For 11 point defects in crystals that contain molybdenum we calculated the substitution energy and distance to the site's neighbours with rev-vdW-DF2, using VASP 6.6.1, and the results are collected in the following table.

\begin{tabular}{lrrrr}
\hline
crystal & crystal structure & defect & substitution energy (eV) & mean distance to neighbours (Å) \\
\hline
WMoSe3S & P3m1 & N-doped, cell of 24 atoms & 1.16 & 2.01 \\
WMoSe2S2 & P3m1 & As-doped, cell of 24 atoms & 1.42 & 2.55 \\
Mo2TeS3 & P3m1 & Bi-doped, cell of 24 atoms & 1.18 & 2.91 \\
MoSnSe4 & P-6m2 & In-doped, cell of 24 atoms & -0.21 & 2.72 \\
WMoTe2S2 & P3m1 & Bi-doped, cell of 24 atoms & 3.79 & 2.88 \\
MoSe2 & P6\_3/mmc & Sb-doped, cell of 24 atoms & 4.60 & 2.69 \\
WMoSeS3 & Cm & Fe-doped, cell of 24 atoms & 2.71 & 2.36 \\
TiMoTe2S2 & P-6m2 & Br-doped, cell of 24 atoms & 1.17 & 2.66 \\
TiMoTe4 & P-6m2 & As-doped, cell of 24 atoms & 0.80 & 2.53 \\
WMoTe4 & P-6m2 & As-doped, cell of 24 atoms & 0.72 & 2.54 \\
WMoTe2Se2 & P3m1 & Ta-doped, cell of 24 atoms & -0.73 & 2.67 \\
\hline
\end{tabular}

- In this table the distance to the site's neighbours and the substitution energy are not related in any clear way.
- With distances to the site's neighbours of 2.72 Å and 2.69 Å, In-doped MoSnSe4 and Sb-doped MoSe2 are nearly alike in this respect, yet the substitution energy of In-doped MoSnSe4 is -0.21 eV and that of Sb-doped MoSe2 is 4.60 eV.
- Among the crystals that contain tellurium, 6 in all, the mean distance to the site's neighbours is 2.70 Å, while the remaining crystals average 2.47 Å.